The table lists the volume per atom and effective hole mass of 11 crystals that contain aluminium, calculated with r2SCAN+D4 in the unnamed code.

```json
[
  {"crystal": "AlAgSiS4", "structure": "I-4", "volume per atom (Å³)": 21.7, "hole mass (mₑ)": 1.4},
  {"crystal": "Al3GaAs2P2", "structure": "P-1", "volume per atom (Å³)": 22.0, "hole mass (mₑ)": 0.2},
  {"crystal": "Al2In3P5", "structure": "I-4m2", "volume per atom (Å³)": 23.3, "hole mass (mₑ)": 0.3},
  {"crystal": "GaAlSb2", "structure": "Pmn2_1", "volume per atom (Å³)": 28.8, "hole mass (mₑ)": 0.1},
  {"crystal": "Al4SbAs3", "structure": "Cm", "volume per atom (Å³)": 24.2, "hole mass (mₑ)": 0.3},
  {"crystal": "Zn2AlAgO4", "structure": "I-42m", "volume per atom (Å³)": 12.0, "hole mass (mₑ)": 2.2},
  {"crystal": "Al2TeSe", "structure": "P-6m2", "volume per atom (Å³)": 28.3, "hole mass (mₑ)": 0.4},
  {"crystal": "Al2AsP", "structure": "P2_1/m", "volume per atom (Å³)": 22.2, "hole mass (mₑ)": 0.2},
  {"crystal": "Al2GaInS6", "structure": "R3", "volume per atom (Å³)": 18.4, "hole mass (mₑ)": 0.7},
  {"crystal": "Al2Se2S", "structure": "Imm2", "volume per atom (Å³)": 23.9, "hole mass (mₑ)": 1.2},
  {"crystal": "AlGa3O6", "structure": "R3", "volume per atom (Å³)": 9.3, "hole mass (mₑ)": 1.5}
]
```

- The volume per atom and the effective hole mass tend to move in opposite directions across the table.
- The tendency does not hold for Al2TeSe and Al3GaAs2P2. Although Al2TeSe has a larger effective hole mass (0.4 mₑ, against 0.2 mₑ for Al3GaAs2P2), its volume per atom of 28.3 Å³ is larger than the 22.0 Å³ of Al3GaAs2P2.
- Of the crystals listed, GaAlSb2 has the largest volume per atom (28.8 Å³) and AlGa3O6 the smallest (9.3 Å³).